### Minimum optical phonon frequency, volume per atom, Fermi velocity and maximum zone-centre phonon frequency without LO shift, crystals of two elements

Calculated minimum optical phonon frequency, volume per atom, Fermi velocity and maximum zone-centre phonon frequency without LO shift for 6 crystals of two elements. Method HSE12, program unnamed.

```json
[
  {"crystal": "AuSn (NiAs type)", "min. optical phonon at Γ (cm⁻¹)": 53, "volume per atom (Å³)": 22.88, "mean Fermi velocity (×10⁵ m/s)": 12.1, "max. phonon at Γ, no LO shift (cm⁻¹)": 156.11},
  {"crystal": "AgPt (P4/nmm)", "min. optical phonon at Γ (cm⁻¹)": 76, "volume per atom (Å³)": 16.19, "mean Fermi velocity (×10⁵ m/s)": 9.5, "max. phonon at Γ, no LO shift (cm⁻¹)": 179.96},
  {"crystal": "PtRh (P4/nmm)", "min. optical phonon at Γ (cm⁻¹)": 88, "volume per atom (Å³)": 14.26, "mean Fermi velocity (×10⁵ m/s)": 5.7, "max. phonon at Γ, no LO shift (cm⁻¹)": 250.22},
  {"crystal": "NbRh3 (Cu3Au type)", "min. optical phonon at Γ (cm⁻¹)": 151, "volume per atom (Å³)": 14.14, "mean Fermi velocity (×10⁵ m/s)": 7.5, "max. phonon at Γ, no LO shift (cm⁻¹)": 240.95},
  {"crystal": "TiPd (Pmma)", "min. optical phonon at Γ (cm⁻¹)": 81, "volume per atom (Å³)": 15.31, "mean Fermi velocity (×10⁵ m/s)": 4.2, "max. phonon at Γ, no LO shift (cm⁻¹)": 248.50},
  {"crystal": "PtRu (P4/nmm)", "min. optical phonon at Γ (cm⁻¹)": 96, "volume per atom (Å³)": 14.08, "mean Fermi velocity (×10⁵ m/s)": 8.5, "max. phonon at Γ, no LO shift (cm⁻¹)": 254.95}
]
```

- Range of volume per atom: from 14.08 Å³ for PtRu to 22.88 Å³ for AuSn.
- In most rows a higher minimum optical phonon frequency goes with a smaller volume per atom.
- Exception: NbRh3 has the higher minimum optical phonon frequency (151 cm⁻¹ vs 96 cm⁻¹ for PtRu), but its volume per atom is larger (14.14 Å³ vs 14.08 Å³).